Below are calculated values of the lattice parameter a, density and band gap for 6 crystals of space group P4/nmm, obtained with PBE+D3 in SIESTA.

<table>
<tr><th>crystal</th><th>a (Å)</th><th>density (g/cm³)</th><th>band gap (eV)</th></tr>
<tr><td>KMgBi</td><td>4.8776</td><td>4.5</td><td>0.444</td></tr>
<tr><td>BaClF</td><td>4.3558</td><td>4.6</td><td>5.869</td></tr>
<tr><td>Ag2IBr</td><td>4.2240</td><td>6.7</td><td>0.971</td></tr>
<tr><td>LaBiS2O</td><td>4.0544</td><td>6.2</td><td>0.816</td></tr>
<tr><td>BaIF</td><td>4.5712</td><td>5.5</td><td>4.213</td></tr>
<tr><td>BaBrF</td><td>4.4486</td><td>5.2</td><td>5.210</td></tr>
</table>

As a rule, though not in every case, the crystals with a higher density are those with a smaller lattice parameter a. A counterexample is BaIF, whose density (5.5 g/cm³) is higher than that of BaClF (4.6 g/cm³) but whose lattice parameter a (4.5712 Å) is larger than the value for BaClF (4.3558 Å). The lattice parameter a grows steadily along BaClF 4.3558 Å, BaBrF 4.4486 Å, BaIF 4.5712 Å, as one element is replaced by the next heavier member of its group. Calculated band gaps at the PBE+D3 level tend to be smaller than measured ones.